Calculations with SOGGA in VASP were carried out for 7 crystals that contain sulfur, and the resulting shear modulus, bulk modulus and Debye temperature are collected in the table.

| crystal | structure | shear modulus (GPa) | bulk modulus (GPa) | elastic Debye temperature (K) |
|---|---|---|---|---|
| Hg2SeS | Cm | 14.23 | 56 | 150.55 |
| HgS | wurtzite | 15.51 | 62 | 163.17 |
| MgZn2SeS2 | I-4m2 | 25.29 | 68 | 307.62 |
| Zn2BeSeS2 | I-4m2 | 37.59 | 81 | 373.84 |
| In4SeC2S | I-4 | 35.80 | 85 | 297.82 |
| Lu4SeS3 | Pm-3m | 43.94 | 111 | 268.60 |
| Al4SeC2S | I-4 | 62.28 | 113 | 582.41 |

Debye temperature and shear modulus follow each other loosely: the crystals with a higher Debye temperature are mostly those with a higher shear modulus. Exceptions exist, such as MgZn2SeS2 compared with Lu4SeS3. The Debye temperature of MgZn2SeS2 (307.62 K) is higher than that of Lu4SeS3 (268.60 K), but its shear modulus (25.29 GPa) is lower than 43.94 GPa. The lowest Debye temperature is obtained for Hg2SeS (150.55 K) and the highest Debye temperature for Al4SeC2S (582.41 K).